### Table of calculated mean nearest-neighbour distance and surface energy for films with (100) faces

The following table contains 8 films with (100) faces. For each, the mean nearest-neighbour distance and surface energy were computed with PBEsol in GPAW.

```json
[
  {"crystal": "CuSbS2(100)", "crystal structure": "Pmn2_1", "film": "3.9 Å", "mean nearest-neighbour distance (Å)": 2.34, "surface energy (J/m²)": 0.203},
  {"crystal": "SnPb2TeSe2(100)", "crystal structure": "Immm", "film": "6.5 Å", "mean nearest-neighbour distance (Å)": 2.94, "surface energy (J/m²)": 0.487},
  {"crystal": "Sn(100)", "crystal structure": "I4_1/amd", "film": "8.7 Å", "mean nearest-neighbour distance (Å)": 2.97, "surface energy (J/m²)": 0.533},
  {"crystal": "NaZnAs(100)", "crystal structure": "P4/nmm", "film": "10.3 Å", "mean nearest-neighbour distance (Å)": 2.66, "surface energy (J/m²)": 0.555},
  {"crystal": "Ga(100)", "crystal structure": "Cmce", "film": "4.5 Å", "mean nearest-neighbour distance (Å)": 2.52, "surface energy (J/m²)": 0.701},
  {"crystal": "BaCu2S2(100)", "crystal structure": "I4/mmm", "film": "5.8 Å", "mean nearest-neighbour distance (Å)": 2.42, "surface energy (J/m²)": 0.869},
  {"crystal": "ZrGe(100)", "crystal structure": "NiAs type", "film": "9.4 Å", "mean nearest-neighbour distance (Å)": 2.69, "surface energy (J/m²)": 1.622},
  {"crystal": "WSiGe(100)", "crystal structure": "C2/m", "film": "8.0 Å", "mean nearest-neighbour distance (Å)": 2.59, "surface energy (J/m²)": 2.191}
]
```

At the two ends of the range in surface energy are CuSbS2(100), with 0.203 J/m², and WSiGe(100), with 2.191 J/m². For the crystals listed, the mean nearest-neighbour distance gives no reliable indication of the surface energy.